The table lists the work function and net spin moment per atom of 7 films that contain manganese, calculated with revPBE in SIESTA. The geometries used here come from a relaxation with PBE.

| crystal | crystal structure | film | work function (eV) | net moment per atom (μB) |
|---|---|---|---|---|
| Mn2AlSb(001) | P2_1 | 9.9 Å | 3.82 | 1.40 |
| LaMn2Si2(101) | I4/mmm | 11.3 Å | 4.28 | 0.95 |
| Mn3FeB4(001) | – | 8 Å, Fe at the surface | 4.44 | 0.93 |
| MnB(001) | – | 8 Å, Mn at the surface | 4.46 | 0.83 |
| VMnN2(11-20) | R-3m | 7.2 Å | 3.77 | 0.80 |
| Mn3CrB4(001) | – | 8 Å, Cr at the surface | 4.18 | 0.65 |
| KMnS2(001) | C2/c | 9.7 Å | 4.30 | 0.62 |

The largest work function belongs to MnB(001), at 4.46 eV. The smallest belongs to VMnN2(11-20), at 3.77 eV. No clear link between net spin moment per atom and work function is visible here. For the 3 crystals that contain boron, the work function averages 4.36 eV. For the remaining crystals it averages 4.04 eV.